Worked example: distance to the site's neighbours and change in volume per atom of point defects in crystals that contain oxygen

We begin with a table of 9 point defects in crystals that contain oxygen, giving the distance to the site's neighbours and change in volume per atom of each as calculated with PET-OMAD-S in the program UPET.

\begin{tabular}{lrrrr}
\hline
crystal & crystal structure & defect & mean distance to neighbours (Å) & change in volume (\%) \\
\hline
Ba3Zr2O7 & I4/mmm & 7.14\% Cl & 2.5202 & 3.723 \\
CdO & rock salt & H-doped, cell of 32 atoms & 2.3745 & 0.188 \\
BaSn2PbO6 & Amm2 & 8.33\% F & 2.2741 & 3.459 \\
KSnO3 & P4mm & 12.5\% Pb & 2.1268 & 1.183 \\
Ba2YCu3O7 & Pmmm & 16.7\% In & 2.0793 & 4.264 \\
BaTiO3 & R3m & 25\% Si & 2.0487 & 2.982 \\
BaSrNb2O6 & P4/mmm & 16.7\% N & 1.9993 & 0.096 \\
Ag2O & Cmme & 12.5\% N, +1.6\% biaxial strain in the (110) plane & 1.9800 & -0.822 \\
Ga4GeO8 & C2/m & Al-doped, cell of 26 atoms & 1.9302 & -1.444 \\
\hline
\end{tabular}

Crystals with a larger distance to the site's neighbours tend, on the whole, to have a larger change in volume per atom as well. This does not hold for every pair. Although the distance to the site's neighbours of H-doped CdO (2.3745 Å) is larger than that of Ba2YCu3O7 with 16.7% In (2.0793 Å), the change in volume per atom of H-doped CdO is smaller: 0.188 % against 4.264 %.